Table of formation energy, density and volume per atom: crystals of space group Pm that contain sulfur

For 11 crystals of space group Pm that contain sulfur, the formation energy, density and volume per atom were calculated with PBE+D3(BJ) using VASP, and the table gives the results. The mean atomic mass comes from the chemical formula, not from the calculations.

| crystal | mean atomic mass (u) | formation energy (eV/atom) | density (g/cm³) | volume per atom (Å³) |
|---|---|---|---|---|
| CrMoS3O3 | 37 | -1.002 | 2.94 | 20.594 |
| Zr4SeS7 | 56 | -1.615 | 4.11 | 22.490 |
| HfSn3SeS7 | 70 | -0.754 | 5.09 | 22.800 |
| TaNbSeS3 | 75 | -1.079 | 6.37 | 19.510 |
| ZrSnSe3S | 80 | -0.862 | 5.36 | 24.727 |
| NbSnSe3S | 80 | -0.593 | 5.65 | 23.545 |
| ZrWSe2S2 | 83 | -0.941 | 6.66 | 20.658 |
| HfSnSe3S | 94 | -0.870 | 6.37 | 24.598 |
| Sb4SeS3I4 | 97 | -0.523 | 5.52 | 29.330 |
| Sn4Te5SeS2 | 105 | -0.214 | 6.34 | 27.431 |
| Ta2Pt2Se7S | 111 | -0.541 | 8.98 | 20.611 |

Where the volume per atom is larger, the formation energy is usually higher too. Compare HfSnSe3S with Ta2Pt2Se7S: the volume per atom is 24.598 Å³ against 20.611 Å³, while the formation energy is -0.870 eV/atom against -0.541 eV/atom, so HfSnSe3S has the lower formation energy despite the larger volume per atom. Zr4SeS7 is a further exception. Its volume per atom is larger than that of CrMoS3O3 (22.490 Å³ against 20.594 Å³), yet its formation energy is lower than that of CrMoS3O3 (-1.615 eV/atom against -1.002 eV/atom). Zr4SeS7 and HfSn3SeS7 match closely in volume per atom (22.490 Å³, 22.800 Å³) yet not in formation energy (-1.615 eV/atom, -0.754 eV/atom). The largest volume per atom in the table belongs to Sb4SeS3I4, at 29.330 Å³, and the smallest to TaNbSeS3, at 19.510 Å³.